Below are change in volume per atom, maximum atomic spin moment, gap between filled and empty levels and distance to the site's neighbours of 9 manganese-doped crystals, calculated with PBEsol using VASP.

```
crystal    crystal structure                                                                 defect  change in volume (%)  max. spin moment of an atom (μB)  gap between filled and empty levels (eV)  mean distance to neighbours (Å)
MgZn2O3                 P3m1                                             Mn-doped, cell of 36 atoms                  0.57                              4.27                                      0.00                             2.02
CdSe             zinc blende                                             Mn-doped, cell of 32 atoms                 -1.08                              4.19                                      0.30                             2.50
Cd2HgSeS2               P3m1                                             Mn-doped, cell of 24 atoms                 -1.61                              4.17                                      0.00                             2.43
CdTe             zinc blende                                             Mn-doped, cell of 32 atoms                 -0.88                              4.15                                      0.58                             2.69
ZnTe                wurtzite                                             Mn-doped, cell of 36 atoms                  0.41                              4.12                                      1.09                             2.66
LiSiNO                Pca2_1                                             Mn-doped, cell of 32 atoms                  0.87                              3.72                                      0.86                             2.09
Al2O3                   R-3c                                             Mn-doped, cell of 40 atoms                  1.10                              3.58                                      0.34                             1.99
Li4NCl                  C2/m  Mn-doped, −1.5% biaxial strain in the (10-10) plane, cell of 24 atoms                  0.34                              3.25                                      0.00                             2.15
Si6Ge5Sn                P3m1                                             Mn-doped, cell of 36 atoms                 -0.69                              3.01                                      0.00                             2.49
```

Mn-doped Al2O3 tops the table in change in volume per atom with 1.10 %, while Mn-doped Cd2HgSeS2 sits at the bottom with -1.61 %. Where the change in volume per atom is larger, the distance to the site's neighbours is mostly smaller. One exception is Mn-doped ZnTe. Its change in volume per atom is larger than that of Mn-doped Cd2HgSeS2 (0.41 % vs -1.61 %), but its distance to the site's neighbours is larger (2.66 Å vs 2.43 Å).